This table covers 10 crystals of two elements. For each, the effective electron mass and minimum direct gap were computed with TASK. VASP was used. For the structures, an earlier relaxation with HSE06+D3 was used.

```
crystal  structure  electron mass (mₑ)  minimum direct gap (eV)
RuO4          C2/c               2.990                      3.3
CO2       P4_2/mnm               2.384                      9.7
CO2         rutile               2.363                      9.7
CO2           Cmce               2.046                      9.5
SnS2          R-3m               0.650                      2.6
HfS2     CdI2 type               0.627                      2.9
HfS3        P2_1/m               0.622                      2.0
Al2Se5        C2/m               0.406                      2.2
PtS2     CdI2 type               0.351                      1.4
SiSe2    CdI2 type               0.345                      2.2
```

A mean minimum direct gap of 9.6 eV is obtained for the 3 crystals that contain carbon. The remaining crystals give 2.4 eV. In most cases, a larger effective electron mass goes with a larger minimum direct gap. Exceptions may occur. One exception is RuO4 compared with CO2 (rutile): RuO4 has the larger effective electron mass of the two (2.990 mₑ against 2.363 mₑ), yet its minimum direct gap is smaller (3.3 eV against 9.7 eV).